Crystals that contain lutetium: mean nearest-neighbour distances

In this experiment 13 crystals that contain lutetium were calculated with PBEsol in GPAW, and their mean nearest-neighbour distances are set out below. The mean atomic mass is fixed by the composition and is not an outcome of the calculations.

| crystal | structure | mean atomic mass (u) | mean nearest-neighbour distance (Å) |
|---|---|---|---|
| LuB2C2 | P4/mbm | 44.12 | 1.731 |
| Lu2GaInO6 | P-6m2 | 63.05 | 2.063 |
| LuYRu6C4 | P6/mmm | 76.53 | 2.245 |
| LuF3 | P-3c1 | 57.99 | 2.252 |
| LuNbS4 | I4_1/a | 66.02 | 2.369 |
| LaLuNb2S8 | I-4 | 63.01 | 2.379 |
| LuYN2 | P-3m1 | 72.97 | 2.385 |
| LuCu2Si2 | I4/mmm | 71.65 | 2.455 |
| LaLuRu6Si4 | P6/mmm | 86.05 | 2.537 |
| LuS | zinc blende | 103.52 | 2.550 |
| LuPtBi | P4_2/mmc | 193.01 | 2.890 |
| Lu4CdPd | F-43m | 153.12 | 2.912 |
| LuI2 | fluorite | 142.92 | 3.175 |

Sorting the table by mean nearest-neighbour distance shows the mean atomic mass increasing for the most part. An exception is LaLuNb2S8: its mean nearest-neighbour distance is larger than that of LuYRu6C4 (2.379 Å against 2.245 Å), yet its mean atomic mass is lower (63.01 u against 76.53 u). LuF3 and Lu2GaInO6 likewise depart from the tendency. With 2.252 Å against 2.063 Å, LuF3 has the larger mean nearest-neighbour distance, but its mean atomic mass (57.99 u) is lower than that of Lu2GaInO6 (63.05 u). The mean nearest-neighbour distance ranges from 1.731 Å for LuB2C2 to 3.175 Å for LuI2.